**Calculated volume per atom, maximum zone-centre phonon frequency without LO shift, density and minimum optical phonon frequency for crystals that contain zirconium**

The table below lists the volume per atom, maximum zone-centre phonon frequency without LO shift, density and minimum optical phonon frequency of 10 crystals that contain zirconium, all calculated with SevenNet-0 in SevenNet.

| crystal | volume per atom (Å³) | max. phonon at Γ, no LO shift (cm⁻¹) | density (g/cm³) | min. optical phonon at Γ (cm⁻¹) |
|---|---|---|---|---|
| Zr2HfTi3N6 (C2/m) | 10.89 | 558.1 | 7.5 | 108.07 |
| Zr4TiN5 (Immm) | 11.82 | 503.7 | 6.8 | 111.03 |
| ZrHf3O8 (Immm) | 12.87 | 733.6 | 8.1 | 74.25 |
| SrCaZrRuO6 (Pmmm) | 13.51 | 771.1 | 5.1 | −188.57 |
| CaZrSnPbO6 (F-43m) | 14.16 | 804.5 | 6.5 | −194.15 |
| CaZrHfPbO6 (F-43m) | 14.38 | 838.5 | 7.1 | −199.84 |
| ZrNbPb2O6 (Fm-3m) | 14.39 | 747.1 | 8.0 | −101.41 |
| ZrHf2Pb3O9 (Cmmm) | 14.59 | 772.6 | 9.2 | −126.82 |
| Ba3Zr2HfO9 (Cmmm) | 15.21 | 735.6 | 6.7 | 69.42 |
| ZrHfSi2 (Pmc2_1) | 17.51 | 347.5 | 7.7 | 87.03 |

The minimum optical phonon frequency is highest for Zr4TiN5, at 111.03 cm⁻¹, and lowest for CaZrHfPbO6, at −199.84 cm⁻¹. Crystals with a higher maximum zone-centre phonon frequency without LO shift mostly have a lower minimum optical phonon frequency, although this is a tendency rather than a strict rule. Compare Zr2HfTi3N6 with ZrHfSi2. Although Zr2HfTi3N6 has the higher maximum zone-centre phonon frequency without LO shift of the two (558.1 cm⁻¹ against 347.5 cm⁻¹), its minimum optical phonon frequency of 108.07 cm⁻¹ is higher than the 87.03 cm⁻¹ of ZrHfSi2. Although ZrNbPb2O6 and Ba3Zr2HfO9 agree closely in maximum zone-centre phonon frequency without LO shift (747.1 cm⁻¹ and 735.6 cm⁻¹), the minimum optical phonon frequency of ZrNbPb2O6 is −101.41 cm⁻¹ and that of Ba3Zr2HfO9 is 69.42 cm⁻¹. If we take only the 3 crystals that contain calcium, we find a mean minimum optical phonon frequency of −194.19 cm⁻¹, compared with 31.65 cm⁻¹ for all others. Negative values in the phonon table are how imaginary frequencies are written. If a structure has one, we conclude that it is not stable in this form.